# Calculated maximum atomic spin moment, volume per atom and formation energy for crystals of space group Pmmn

I ran PBE calculations in VASP 6.6.1 on 11 crystals of space group Pmmn to get their maximum atomic spin moment, volume per atom and formation energy. The table gives the results. The mean atomic mass is determined by the formula and is not a computed result.

```json
[
  {"crystal": "Sc2VCrC4", "max. spin moment of an atom (μB)": 0.00, "mean atomic mass (u)": 30.1, "volume per atom (Å³)": 10.5, "formation energy (eV/atom)": -0.44},
  {"crystal": "Lu2MnCrC4", "max. spin moment of an atom (μB)": 1.99, "mean atomic mass (u)": 63.1, "volume per atom (Å³)": 11.3, "formation energy (eV/atom)": -0.26},
  {"crystal": "Ni2GeAs", "max. spin moment of an atom (μB)": 0.00, "mean atomic mass (u)": 66.2, "volume per atom (Å³)": 14.3, "formation energy (eV/atom)": -0.28},
  {"crystal": "Ta3Cr2Ga6", "max. spin moment of an atom (μB)": 0.37, "mean atomic mass (u)": 96.8, "volume per atom (Å³)": 15.3, "formation energy (eV/atom)": -0.11},
  {"crystal": "Ta3Mn2Ga6", "max. spin moment of an atom (μB)": 2.28, "mean atomic mass (u)": 97.4, "volume per atom (Å³)": 15.4, "formation energy (eV/atom)": -0.17},
  {"crystal": "Cr3Au2Pd7", "max. spin moment of an atom (μB)": 3.29, "mean atomic mass (u)": 107.9, "volume per atom (Å³)": 15.4, "formation energy (eV/atom)": -0.07},
  {"crystal": "LaCr2P2", "max. spin moment of an atom (μB)": 3.11, "mean atomic mass (u)": 61.0, "volume per atom (Å³)": 17.8, "formation energy (eV/atom)": -0.63},
  {"crystal": "CsNi3Sn3", "max. spin moment of an atom (μB)": 0.00, "mean atomic mass (u)": 95.0, "volume per atom (Å³)": 21.1, "formation energy (eV/atom)": 0.05},
  {"crystal": "LaCrTl6Ni2", "max. spin moment of an atom (μB)": 3.54, "mean atomic mass (u)": 153.5, "volume per atom (Å³)": 23.2, "formation energy (eV/atom)": 0.09},
  {"crystal": "Rb3Cr2HgGe2", "max. spin moment of an atom (μB)": 3.76, "mean atomic mass (u)": 88.3, "volume per atom (Å³)": 37.4, "formation energy (eV/atom)": 0.40},
  {"crystal": "K3MnPb4", "max. spin moment of an atom (μB)": 3.97, "mean atomic mass (u)": 125.1, "volume per atom (Å³)": 39.6, "formation energy (eV/atom)": 0.01}
]
```

There is a tendency for the volume per atom to be larger in crystals whose maximum atomic spin moment is larger, but it does not hold for every pair. Lu2MnCrC4 does not fit this: its maximum atomic spin moment is larger than that of CsNi3Sn3 (1.99 μB against 0.00 μB), yet its volume per atom is smaller (11.3 Å³ against 21.1 Å³).